**Crystals that contain nitrogen and their density and mean nearest-neighbour distance**

This covers 9 crystals that contain nitrogen. For each one the table gives density and mean nearest-neighbour distance, calculated with MACE-MPA-0 in MACE.

| crystal | structure | density (g/cm³) | mean nearest-neighbour distance (Å) |
|---|---|---|---|
| GaBN2 | P3m1 | 5.18 | 1.65 |
| TaWN2 | P3m1 | 13.37 | 1.98 |
| LaGeNO2 | Pmma | 7.15 | 2.07 |
| LuZrNO2 | Pmma | 7.33 | 2.09 |
| Ga3SbAsPN2 | Cm | 5.36 | 2.13 |
| Sc5Ga2N7 | C2/m | 5.00 | 2.19 |
| Ta2CN | P-3m1 | 14.69 | 2.20 |
| LuYN2 | P4/mmm | 8.57 | 2.42 |
| In4Sb3N | P-43m | 5.85 | 2.49 |

I see no clear link between density and mean nearest-neighbour distance in this table. The mean nearest-neighbour distance ranges from 1.65 Å for GaBN2 to 2.49 Å for In4Sb3N.